### Outward shift of the neighbours, maximum shift of a host atom and defect formation energy for a set of gallium vacancies

The following 7 gallium vacancies are listed with their outward shift of the neighbours, maximum shift of a host atom and defect formation energy, as calculated with PBEsol in the program VASP.

| crystal | crystal structure | defect | mean outward shift of neighbours (Å) | max. shift of a host atom (Å) | defect formation energy (eV) |
|---|---|---|---|---|---|
| BaGaCuP2 | I-4m2 | Ga vacancy, cell of 24 atoms | -0.058 | 0.108 | 1.6 |
| Al3Ga2AsP4 | Cm | Ga vacancy (site 1 of 2), cell of 29 atoms | -0.120 | 0.130 | 4.6 |
| GaInN2 | Cm | Ga vacancy (site 1 of 3), cell of 35 atoms | 0.281 | 0.327 | 7.4 |
| AlGa3AsP3 | R3m | Ga vacancy, cell of 31 atoms | -0.161 | 0.369 | 4.2 |
| Sc2AlGaN4 | I-4 | Ga vacancy, cell of 31 atoms | 0.432 | 0.442 | 7.7 |
| Ga2InSb3 | I-4m2 | Ga vacancy, cell of 29 atoms | -0.384 | 0.453 | 2.0 |
| KGa3 | I-4m2 | Ga vacancy (4-fold site), cell of 23 atoms | -0.558 | 0.561 | 1.1 |

The highest defect formation energy in the table belongs to the Ga vacancy in Sc2AlGaN4 (7.7 eV), the lowest to the Ga vacancy in KGa3 (1.1 eV). As a rule, the crystals with the larger outward shift of the neighbours are also those whose defect formation energy is higher.

One counterexample is the Ga vacancy in BaGaCuP2, whose outward shift of the neighbours of -0.058 Å is larger than that of the Ga vacancy in AlGa3AsP3 (-0.161 Å), although its defect formation energy, 1.6 eV, is lower than the 4.2 eV of the Ga vacancy in AlGa3AsP3. A mean defect formation energy of 5.5 eV is found for the 3 crystals that contain aluminium, against 3.0 eV for all other entries. Defect energies here are for neutral defects, with atoms exchanged with the pure elements.